# Maximum gap near the Fermi level, distance to the site's neighbours and change in volume per atom for a set of point defects in crystals that contain oxygen

Listed: maximum gap near the Fermi level, distance to the site's neighbours and change in volume per atom of 15 point defects in crystals that contain oxygen, computed with PBEsol in VASP.

| crystal | crystal structure | defect | max. gap near the Fermi level (eV) | mean distance to neighbours (Å) | change in volume (%) |
|---|---|---|---|---|---|
| LiInO2 | R-3m | As-doped, cell of 28 atoms | 1.059 | 2.6092 | 7.08 |
| Na2Zn2O3 | P4_32_12 | Cl-doped, cell of 28 atoms | 1.173 | 2.3704 | 6.90 |
| SiO2 | P3_221 | 16.7% Ga | 5.028 | 1.8218 | 3.43 |
| MgTiO3 | R3c | In-doped, cell of 40 atoms | 3.250 | 2.0805 | 2.07 |
| BaLi2MgP2O8 | P-3 | As-doped, cell of 42 atoms | 4.858 | 1.7075 | 1.47 |
| Na3In2CoO6 | C2/m | 16.7% N | 0.325 | 1.8225 | 1.41 |
| ScAl3O6 | R3 | 8.33% N | 3.544 | 1.9951 | 1.22 |
| ZrHfO4 | P2_1 | 12.5% N | 2.176 | 2.1340 | 1.12 |
| HfO2 | P2_1/c | 6.25% F | 3.964 | 2.2744 | 1.07 |
| Li2Ti6O13 | C2/m | 7.69% N | 2.137 | 2.0632 | 0.83 |
| MgZnO2 | P2 | Al-doped, cell of 32 atoms | 1.692 | 1.9688 | 0.81 |
| Mg3MnO4 | Pm-3m | Cr-doped, cell of 32 atoms | 0.978 | 2.0945 | -0.35 |
| LiNbO3 | R3c | 12.5% Ru | 1.549 | 2.0787 | -0.39 |
| Rh2O3 | R-3c | 16.7% N | 0.367 | 1.9806 | -0.60 |
| Ba2TaGaO6 | Fm-3m | Na-doped, cell of 40 atoms | 4.012 | 2.8405 | -0.80 |

The change in volume per atom ranges from -0.80 % for Na-doped Ba2TaGaO6 to 7.08 % for As-doped LiInO2. The maximum gap near the Fermi level and the change in volume per atom vary independently of each other in this set, as far as can be seen.